## Crystals of four elements: volume per atom and maximum atomic spin moment

The table lists the volume per atom and maximum atomic spin moment of 17 crystals of four elements, calculated with PBE+U in VASP.

<table>
<tr><th>crystal</th><th>structure</th><th>volume per atom (Å³)</th><th>max. spin moment of an atom (μB)</th></tr>
<tr><td>CsVRe2O8</td><td>P-3m1</td><td>20.60</td><td>2.41</td></tr>
<tr><td>Cs2Na3CoO4</td><td>Ibam</td><td>19.43</td><td>2.93</td></tr>
<tr><td>Cs2NiGe2O6</td><td>C222_1</td><td>18.23</td><td>1.78</td></tr>
<tr><td>Cs3FeCu2F9</td><td>P4/mmm</td><td>17.31</td><td>4.35</td></tr>
<tr><td>Ba2GdBiO6</td><td>Fm-3m</td><td>16.83</td><td>6.83</td></tr>
<tr><td>SrMnAgF6</td><td>C2/c</td><td>16.46</td><td>3.85</td></tr>
<tr><td>CsCoB3F12</td><td>Cm</td><td>15.42</td><td>2.82</td></tr>
<tr><td>Ba2SrMn2O6</td><td>I4/mmm</td><td>15.20</td><td>3.91</td></tr>
<tr><td>Nb2MnPb3O9</td><td>Cm</td><td>14.80</td><td>4.60</td></tr>
<tr><td>LiFePbF6</td><td>P-31c</td><td>14.37</td><td>4.42</td></tr>
<tr><td>Ba3Sr2Mn5O14</td><td>P-3m1</td><td>14.30</td><td>3.58</td></tr>
<tr><td>KAlNiF6</td><td>Imma</td><td>14.13</td><td>1.84</td></tr>
<tr><td>CoAg2Si2O6</td><td>Fdd2</td><td>14.10</td><td>2.70</td></tr>
<tr><td>Na2MnRhF7</td><td>Imma</td><td>13.97</td><td>4.64</td></tr>
<tr><td>Ba2LaCr3O8</td><td>P4/mmm</td><td>13.72</td><td>2.85</td></tr>
<tr><td>LiLaCrO4</td><td>P4/nmm</td><td>11.97</td><td>2.02</td></tr>
<tr><td>Ti2Mn2ZnO8</td><td>Cmce</td><td>11.79</td><td>3.86</td></tr>
</table>

At 20.60 Å³, the volume per atom of CsVRe2O8 is the largest. At 11.79 Å³, that of Ti2Mn2ZnO8 is the smallest. Sorting by maximum atomic spin moment does not sort the crystals by volume per atom in any clear way. The mean volume per atom is 18.20 Å³ among the 5 crystals that contain caesium and 14.30 Å³ among the rest. Whether all these crystals can be made is not shown by such calculations, and some of them exist only on paper.